We calculated the Fermi velocity and density of states near the Fermi level of 12 crystals of two elements with LDA, using Quantum ESPRESSO 7.5. The results are summarized in the table. These calculations start from structures that had already been relaxed with PBE+D3(BJ).

```
crystal    structure  mean Fermi velocity (×10⁵ m/s)  DOS within 0.2 eV of the Fermi level (states/eV per atom)
NiS           P4/nmm                             3.4                                                      1.046
CuS           P4/nmm                             3.6                                                      0.850
TaS2            R-3m                             5.3                                                      0.485
ScSe     zinc blende                             4.0                                                      0.699
NbS2            R-3m                             4.6                                                      0.565
InSe     zinc blende                             4.8                                                      0.591
MnS           P4/nmm                             2.5                                                      0.831
FeS           P4/nmm                             3.1                                                      0.529
NbS2             R3m                             2.6                                                      0.857
FeTe          P4/nmm                             3.0                                                      0.784
PtTe2      CdI2 type                             5.9                                                      0.434
TaS2       CdI2 type                             5.6                                                      0.470
```

The density of states near the Fermi level is highest for NiS and lowest for PtTe2, with values of 1.046 states/eV per atom and 0.434 states/eV per atom. In most cases, a crystal whose density of states near the Fermi level is higher has a lower Fermi velocity. Compare NiS with MnS: the density of states near the Fermi level is 1.046 states/eV per atom for NiS and 0.831 states/eV per atom for MnS, so NiS has the higher density of states near the Fermi level. Its Fermi velocity, however, is higher, 3.4 ×10⁵ m/s against 2.5 ×10⁵ m/s.